# Table of films with (111) faces with computed mean nearest-neighbour distance, work function and surface energy

The table below lists mean nearest-neighbour distance, work function and surface energy for 9 films with (111) faces, all calculated with LDA in VASP.

```
crystal     crystal structure    film  mean nearest-neighbour distance (Å)  work function (eV)  surface energy (J/m²)
Au(111)                   fcc  11.7 Å                                2.860                 5.6                  1.142
Sn(111)                   fcc   8.2 Å                                3.155                 3.9                  0.477
Ni(111)                   fcc   9.9 Å                                2.407                 5.5                  2.520
InPd3(111)         Cu3Au type   9.1 Å                                2.744                 5.1                  1.477
NiSi2(111)           fluorite   6.2 Å                                2.294                 4.7                  1.319
Mg3Cd(111)         Cu3Au type  12.5 Å                                3.055                 4.0                  0.640
PtSn2(111)           fluorite   3.8 Å                                2.745                 4.3                  0.814
YSn3(111)          Cu3Au type   8.0 Å                                3.160                 4.2                  0.562
Ru(111)                   fcc  13.0 Å                                2.603                 5.4                  2.924
```

- Looking at the mean nearest-neighbour distance, YSn3(111) sits at the top with 3.160 Å, while NiSi2(111) is at the bottom with 2.294 Å.
- If you compare crystals two at a time, the one with the higher surface energy mostly has the smaller mean nearest-neighbour distance.
- Look at Ru(111) and NiSi2(111) to see that the rule is not strict: Ru(111) has a higher surface energy (2.924 J/m² against 1.319 J/m²), but a larger mean nearest-neighbour distance (2.603 Å against 2.294 Å).